The table below gives the maximum gap near the Fermi level, distance to the site's neighbours, substitution energy and change in volume per atom of 7 point defects in crystals that contain sulfur. I calculated all values with r2SCAN in the unnamed plane-wave code.

| crystal | crystal structure | defect | max. gap near the Fermi level (eV) | mean distance to neighbours (Å) | substitution energy (eV) | change in volume (%) |
|---|---|---|---|---|---|---|
| SnS | Pnma | Se-doped, cell of 32 atoms | 1.163 | 2.7549 | 0.137 | 0.678 |
| CdS | wurtzite | Ca-doped, cell of 36 atoms | 1.758 | 2.6852 | -2.585 | 1.141 |
| Cu2ZnSnS4 | I-4 | Lu-doped, cell of 32 atoms | 0.642 | 2.5309 | -3.190 | 0.633 |
| AlCuS2 | I-42d | Ge-doped, cell of 32 atoms | 1.031 | 2.4149 | 3.316 | 1.310 |
| InAgS2 | I-42d | Zn-doped, cell of 32 atoms | 0.911 | 2.3346 | 0.781 | -1.988 |
| BaSn3S4 | Pm | Al-doped, cell of 32 atoms | 0.412 | 2.2930 | -0.002 | -1.088 |
| KInP2S7 | C2 | Si-doped, cell of 33 atoms | 2.415 | 2.1290 | -0.085 | 0.473 |

At 3.316 eV, the substitution energy of Ge-doped AlCuS2 is the highest in the set. The lowest substitution energy belongs to Lu-doped Cu2ZnSnS4, with -3.190 eV. In this table, the substitution energy and the distance to the site's neighbours show no clear relation to each other.